## Lattice parameter c, mean nearest-neighbour distance, band gap and formation energy for a set of crystals of space group P-4c2

Each of the 10 crystals of space group P-4c2 in the table was calculated with PBEsol using VASP 6.6.1, and the columns give their lattice parameter c, mean nearest-neighbour distance, band gap and formation energy.

| crystal | c (Å) | mean nearest-neighbour distance (Å) | band gap (eV) | formation energy (eV/atom) |
|---|---|---|---|---|
| Fe2Si3 | 8.3728 | 2.1982 | 0.20 | -0.5524 |
| Co2Si3 | 8.3090 | 2.2196 | 0.00 | -0.4308 |
| Ga3Co2 | 8.3422 | 2.2973 | 0.00 | -0.1797 |
| Ru2Si3 | 8.8450 | 2.3203 | 0.37 | -0.6724 |
| Os2Si3 | 8.8800 | 2.3431 | 0.69 | -0.4759 |
| Ru2Ge3 | 9.2299 | 2.4009 | 0.34 | -0.3845 |
| Co2Sn3 | 9.6279 | 2.5238 | 0.00 | -0.0263 |
| Ru2Sn3 | 9.9004 | 2.5818 | 0.00 | -0.2009 |
| Co2Pb3 | 10.0827 | 2.6202 | 0.00 | 0.3516 |
| Ru2Pb3 | 10.2692 | 2.6644 | 0.18 | 0.2928 |

The series Ru2Si3 0.37 eV, Ru2Ge3 0.34 eV, Ru2Sn3 0.00 eV, Ru2Pb3 0.18 eV replaces a single element by the next one down its group, yet the band gap does not move steadily up or down. If the crystals are compared in pairs, the one with the higher formation energy mostly has the smaller band gap.

Ru2Pb3 and Co2Si3 show that the rule can fail. The formation energy is higher for Ru2Pb3 (0.2928 eV/atom) than for Co2Si3 (-0.4308 eV/atom), whereas the band gap is larger for Ru2Pb3 (0.18 eV) than for Co2Si3 (0.00 eV). Averaged over the 4 crystals that contain cobalt, the band gap is 0.00 eV. For the remaining crystals the mean is 0.30 eV.